Band gap, density and volume per atom of crystals that contain caesium, calculated values

Using VASP 6.6.1 at the r2SCAN level, I obtained the band gap, density and volume per atom of 12 crystals that contain caesium, as listed below. The mean atomic mass is not a result of my calculations. It follows directly from the formula. I cannot tell from these calculations whether every crystal here can actually be made. Some of them are known only on paper.

```
crystal             mean atomic mass (u)  band gap (eV)  density (g/cm³)  volume per atom (Å³)
CsZnAs3O6 (R3)                     47.19          3.404            4.229                 18.53
CsKY2Cd2N4 (I-42m)                 63.07          0.465            4.405                 23.77
CsCN (Amm2)                        52.98          4.680            3.440                 25.57
Cs2LiScCl6 (R-3m)                  53.04          4.294            3.177                 27.73
CsCdBrCl2 (P4/mmm)                 79.22          1.985            4.277                 30.76
CsRbS3 (Cmc2_1)                    62.91          1.726            3.195                 32.70
Cs2TeBr6 (Fm-3m)                   96.98          2.248            4.285                 37.59
Cs3CoBr5 (I4/mcm)                  95.24          2.024            3.999                 39.55
Cs2SnI6 (Fm-3m)                   127.33          0.455            4.584                 46.13
Cs3As (P6_3/mmc)                  118.41          0.000            4.171                 47.14
Cs3BiBr6 (Fm-3m)                  108.71          3.850            3.756                 48.06
Cs3AuS (P6_3/mmc)                 125.55          2.031            4.061                 51.33
```

Crystals with a larger volume per atom mostly have a higher mean atomic mass as well. I note an exception in Cs2LiScCl6 and CsKY2Cd2N4: Cs2LiScCl6 has the larger volume per atom (27.73 Å³, against 23.77 Å³ for CsKY2Cd2N4), while its mean atomic mass of 53.04 u is lower than the 63.07 u of CsKY2Cd2N4.